For 13 sheets that contain selenium, the layer spacing, interlayer binding energy and mean nearest-neighbour distance were calculated with LDA using CP2K, and the results are collected below.

| crystal | form | layer spacing (Å) | binding energy of the two layers (J/m²) | mean nearest-neighbour distance (Å) |
|---|---|---|---|---|
| BiSbTeSe2 | turned 180°, Se over Se | 10.65 | 0.108 | 2.880 |
| Bi2Se3 | parallel, Se over Bi | 9.71 | 0.203 | 2.875 |
| GeSb2Se4 | parallel, Se over Se | 13.69 | 0.129 | 2.747 |
| ScGe2SbSe5 | turned 180°, Se over a deeper Se | 15.78 | 0.193 | 2.709 |
| Sc2GeTe2Se2 | parallel, Se over Te | 14.22 | 0.112 | 2.679 |
| InSe | parallel, Se over a hollow | 8.23 | 0.164 | 2.626 |
| GaSbSe2S | turned 180°, Se over S | 9.74 | 0.111 | 2.604 |
| MoTeSe | turned 180°, Te over a hollow | 6.79 | 0.202 | 2.584 |
| TiTeSe | turned 180°, Se over Te | 6.90 | 0.139 | 2.580 |
| GaInSe2 | turned 180°, Se over Se | 8.82 | 0.077 | 2.535 |
| TiSe2 | parallel, Se over a deeper Se | 5.90 | 0.290 | 2.514 |
| MoSe2 | turned 180°, Se over Se | 7.04 | 0.117 | 2.509 |
| Ga2SeS | turned 180°, Se over Ga | 7.77 | 0.155 | 2.377 |

A larger mean nearest-neighbour distance tends to come with a larger layer spacing in this table. BiSbTeSe2 and ScGe2SbSe5 go against this: BiSbTeSe2 has a mean nearest-neighbour distance of 2.880 Å and ScGe2SbSe5 one of 2.709 Å, but the layer spacing is 10.65 Å for BiSbTeSe2 and 15.78 Å for ScGe2SbSe5, so that of BiSbTeSe2 is smaller. Averaged over the 3 crystals that contain germanium, the layer spacing is 14.56 Å. For the rest it is 8.16 Å.